**Point defects in crystals that contain titanium: maximum atomic spin moment and maximum gap near the Fermi level**

The table below lists the maximum atomic spin moment and maximum gap near the Fermi level of 11 point defects in crystals that contain titanium, calculated with r2SCAN in GPAW.

```
crystal,crystal structure,defect,max. spin moment of an atom (μB),max. gap near the Fermi level (eV)
TiVO3,R3c,"Ti vacancy, cell of 39 atoms",2.1,0.23
MgTiN2,Pnma,12.5% V,0.8,0.31
Zr3TiO8,I-42m,"Cl-doped, cell of 24 atoms",0.8,3.06
ZrTiPb2O6,Pmm2,16.7% F,0.8,2.46
Zr2HfTiO8,I-42m,"Cl-doped, cell of 24 atoms",0.8,3.28
ZrHfTiGeO8,I-4,"Cu interstitial, cell of 25 atoms",0.7,1.36
TiO2,Pbcn,"Ti vacancy, cell of 23 atoms",0.5,1.50
BaTiO3,Pm,"Ti vacancy, cell of 29 atoms",0.4,2.24
HfTiO4,P2_12_12,"Nb-doped, cell of 24 atoms",0.3,3.12
ZrHfTi2O8,Pm,"P-doped, cell of 24 atoms",0.3,1.26
Ti5SiN8,I-4,"N interstitial, cell of 29 atoms",0.1,0.41
```

For the crystals listed, the maximum gap near the Fermi level and the maximum atomic spin moment appear to be unrelated in any clear way. The maximum gap near the Fermi level ranges from 0.23 eV for the Ti vacancy in TiVO3 to 3.28 eV for Cl-doped Zr2HfTiO8.